### Computed Young's modulus, Poisson's ratio and transverse speed of sound of selected crystals of space group C2/m

For each of 11 crystals of space group C2/m, the table records the Young's modulus, Poisson's ratio and transverse speed of sound as calculated with MACE-MPA-0 in MACE 0.3.16.

```
crystal	Young's modulus (GPa)	Poisson's ratio	transverse speed of sound (km/s)
ZrMo2N3	195.6	0.38	2.973
GdGa3O6	142.0	0.30	3.030
ZrHf3N4	335.1	0.29	3.283
TiAl6W	234.8	0.24	4.163
Zr5VN6	311.6	0.28	4.193
Ti2Co3PtIr2	312.7	0.28	3.052
Al6GaInN8	381.9	0.24	5.484
Nb2V4N3	233.3	0.35	3.556
Ni5Pd	220.5	0.32	2.981
NbCo4Mo	176.8	0.35	2.668
CaZnO2	135.5	0.30	3.349
```

- As a rule, though not without exceptions, the crystals whose Poisson's ratio is higher have the lower transverse speed of sound.
- The tendency does not hold for Nb2V4N3 and GdGa3O6. With a Poisson's ratio of 0.35, Nb2V4N3 exceeds GdGa3O6 (0.30), while its transverse speed of sound of 3.556 km/s is higher than the 3.030 km/s of GdGa3O6.
- A further exception is found in CaZnO2 and Ti2Co3PtIr2. Although the Poisson's ratio of CaZnO2 is higher, at 0.30 compared with 0.28, its transverse speed of sound (3.349 km/s) is higher than that of Ti2Co3PtIr2 (3.052 km/s).